Point defects in crystals that contain lithium: computed defect formation energy and maximum gap near the Fermi level

Below you will find defect formation energy and maximum gap near the Fermi level of 16 point defects in crystals that contain lithium. The numbers come from PBEsol calculations run in the unnamed code.

\begin{tabular}{lrrrr}
\hline
crystal & crystal structure & defect & defect formation energy (eV) & max. gap near the Fermi level (eV) \\
\hline
LiAl5O8 & Pmna & Al vacancy (site 3 of 3), cell of 27 atoms & 12.374 & 4.35 \\
Cs2LiGaF6 & P-3m1 & Cs vacancy, cell of 29 atoms & 6.966 & 6.56 \\
LiTa2AgO6 & R3 & O vacancy (4-fold site), cell of 39 atoms & 4.862 & 0.90 \\
LiCl & Immm & Cl vacancy, +1.5\% biaxial strain in the (110) plane, cell of 53 atoms & 4.636 & 3.91 \\
Li2MnO3 & C2/m & Li vacancy (site 2 of 3), cell of 35 atoms & 4.133 & 1.70 \\
Na3Li3CdBr8 & C2/m & Cd-on-Na antisite (site 1 of 2), cell of 30 atoms & 3.217 & 2.92 \\
LiH & rock salt & Li vacancy, cell of 53 atoms & 3.121 & 2.84 \\
LiGdSe2 & R-3m & Li vacancy, cell of 27 atoms & 2.989 & 1.06 \\
BaLiAgGeSe4 & I-4 & Se-on-Ge antisite, cell of 32 atoms & 2.209 & 0.77 \\
NaLiAg2Cl4 & Pmm2 & Ag interstitial, cell of 33 atoms & 2.166 & 1.33 \\
LiIn2CuTe4 & I-4 & Li vacancy, +2\% biaxial strain in the (001) plane, cell of 31 atoms & 2.124 & 0.54 \\
Li2S & antifluorite & Li vacancy, cell of 47 atoms & 1.342 & 3.28 \\
Li3AsO4 & Pmn2\_1 & Li interstitial, cell of 33 atoms & 0.979 & 4.13 \\
Li5BrCl4 & I4/mmm & Br-on-Cl antisite (site 2 of 2), cell of 50 atoms & 0.488 & 5.72 \\
Li2In2SeS3 & C2 & Se-on-S antisite (site 2 of 2), cell of 48 atoms & 0.248 & 1.95 \\
NaLiAl2Se4 & C222\_1 & F interstitial, cell of 33 atoms & -2.664 & 2.34 \\
\hline
\end{tabular}

We could not find any clear link between maximum gap near the Fermi level and defect formation energy in these results. The 4 crystals that contain oxygen have a mean defect formation energy of 5.587 eV, against 2.237 eV for the rest.